Calculations with PBE in VASP supplied the band gap and effective hole mass of the 7 crystals that contain phosphorus shown in the table. The column for mean atomic mass reflects only the formula of each crystal, not any calculated property.

| crystal | band gap (eV) | mean atomic mass (u) | hole mass (mₑ) |
|---|---|---|---|
| AlGa4P5 (R3m) | 1.624 | 46 | 0.2 |
| Al5Ga3As7P (Cm) | 1.224 | 56 | 0.2 |
| GaInP2 (Pmc2_1) | 0.824 | 62 | 0.2 |
| Ga2BP3 (Pm) | 0.742 | 41 | 0.2 |
| AlGa2SbP2 (Imm2) | 0.678 | 58 | 0.2 |
| AlGaSbP (Cm) | 0.482 | 62 | 0.4 |
| GaIn5P6 (P3m1) | 0.358 | 69 | 0.1 |

On the whole, the band gap falls as the mean atomic mass rises, though the trend admits exceptions. One departure from the trend concerns Al5Ga3As7P and Ga2BP3. The mean atomic mass is 56 u for Al5Ga3As7P and 41 u for Ga2BP3, while the band gap is 1.224 eV and 0.742 eV respectively, so the band gap of Al5Ga3As7P is larger. The band gap is largest for AlGa4P5, with 1.624 eV, and smallest for GaIn5P6, with 0.358 eV.